Computed Drude plasma energy, product of resistivity and mean free path and volume per atom of selected crystals of space group Imm2 that contain hafnium

The following table gives calculated Drude plasma energy, product of resistivity and mean free path and volume per atom for 8 crystals of space group Imm2 that contain hafnium. The calculations used PBE and were carried out with VASP.

| crystal | Drude plasma energy (eV) | resistivity × mean free path (×10⁻¹⁶ Ω m²) | volume per atom (Å³) |
|---|---|---|---|
| HfTaWC3 | 6.3 | 9.15 | 11.310 |
| Hf2TiCN2 | 6.1 | 9.69 | 11.333 |
| Hf2NbCN2 | 6.5 | 9.41 | 11.648 |
| ZrHf2CN2 | 6.9 | 9.53 | 12.133 |
| HfTi3 | 3.7 | 12.57 | 18.667 |
| Hf3Ti | 3.8 | 13.95 | 21.240 |
| ZrHf3 | 3.9 | 14.71 | 22.682 |
| Zr3Hf | 3.8 | 14.62 | 23.161 |

Crystals with a larger product of resistivity and mean free path tend to have a larger volume per atom as well, although the relation is not strict. Hf2TiCN2 and Hf2NbCN2 run against the tendency: with a product of resistivity and mean free path of 9.69 ×10⁻¹⁶ Ω m² against 9.41 ×10⁻¹⁶ Ω m², Hf2TiCN2 has the larger product of resistivity and mean free path, whereas its volume per atom, 11.333 Å³ against 11.648 Å³, is smaller.

Within the table, the volume per atom is largest for Zr3Hf, at 23.161 Å³, and smallest for HfTaWC3, at 11.310 Å³. The mean volume per atom is 11.606 Å³ for the 4 crystals that contain carbon and 21.438 Å³ for the rest of the table.